Table of formation energy and volume per atom for crystals that contain indium

Calculated with LDA in SIESTA 5.4.2, the formation energy and volume per atom of 14 crystals that contain indium are set out below.

```
crystal	structure	formation energy (eV/atom)	volume per atom (Å³)
Sc4AlInN6	Pm	-1.979	10.74
Ga3InSbAs3	Cm	-0.222	25.21
LiIn3O2	R-3m	-0.902	18.79
Na3Ga2In3N6	P-6	-0.184	14.13
Al4In4Sb5As3	P3m1	-0.156	28.98
InBAs2	R3	0.356	21.65
GaIn	R-3m	0.068	21.61
Y3InAg2	P-3m1	-0.438	22.78
InB4Sb5	R3m	0.387	20.60
AlIn5As2P4	Cm	-0.262	24.94
GaIn5AsN5	Cm	-0.288	16.33
CsRbInAgCl6	F-43m	-1.778	26.16
GaInTe2	I222	-0.230	27.80
ZnIn2Se4	I-4	-0.557	25.46
```

Within this set of crystals, the volume per atom cannot be read off from the formation energy.

Not all of the crystals considered here are necessarily obtainable in practice, as calculations of this kind cannot show that. Some are purely hypothetical.